**Calculated mean nearest-neighbour distance, formation energy and density: crystals that contain tungsten**

The table below lists the mean nearest-neighbour distance, formation energy and density of 10 crystals that contain tungsten, calculated with r2SCAN in the unnamed code.

| crystal | mean nearest-neighbour distance (Å) | formation energy (eV/atom) | density (g/cm³) |
|---|---|---|---|
| NbW3O8 (Cm) | 1.94 | -2.08 | 8.6 |
| VRu2WO8 (Cmmm) | 1.92 | -1.80 | 7.5 |
| W2Si3Ge (Cmmm) | 2.61 | -0.18 | 10.5 |
| Nb4WMo5 (P4/mmm) | 2.77 | -0.12 | 10.4 |
| WMoC (P2_12_12) | 2.10 | -0.12 | 13.0 |
| TaWMo2 (F-43m) | 2.76 | -0.10 | 14.3 |
| CoPt2W2Si4 (P3m1) | 2.41 | 0.02 | 10.9 |
| W3Mo (P4_2/mmc) | 2.59 | 0.10 | 16.7 |
| Al4W5 (P-3m1) | 2.61 | 0.16 | 12.4 |
| RuW (Fd-3m) | 2.75 | 0.17 | 16.0 |

The density ranges from 7.5 g/cm³ for VRu2WO8 to 16.7 g/cm³ for W3Mo. Crystals with a higher density tend to have a higher formation energy as well. One exception is WMoC, whose density of 13.0 g/cm³ is higher than the 10.9 g/cm³ of CoPt2W2Si4, whilst its formation energy, -0.12 eV/atom, is lower than 0.02 eV/atom. A further exception appears when TaWMo2 is compared with Al4W5. The density of TaWMo2 is higher, at 14.3 g/cm³ versus 12.4 g/cm³, while the formation energy of TaWMo2 is lower, at -0.10 eV/atom versus 0.16 eV/atom.